Quantum ESPRESSO calculations at the PBE level gave the formation energy and net spin moment per atom of the 11 crystals of space group R3m listed here.

```
crystal	formation energy (eV/atom)	net moment per atom (μB)
LaFeO3	-2.3541	0.000
LuCrFeO4	-2.2187	1.083
HfTi2Cr2N5	-1.1968	0.414
NaCrSeS	-0.8788	0.750
FeRuO3	-0.5249	0.000
CrAgSe2	-0.3604	0.750
LiFe3Co3Si2Ge2	-0.2626	0.528
CdNiSe2	-0.2561	0.251
CoNi2Cu	0.0375	0.704
Al3CoAg	0.0467	0.226
Fe2CoPd	0.0748	1.898
```

The highest formation energy belongs to Fe2CoPd, the lowest to LaFeO3. The net spin moment per atom does not follow the formation energy in any clear way here.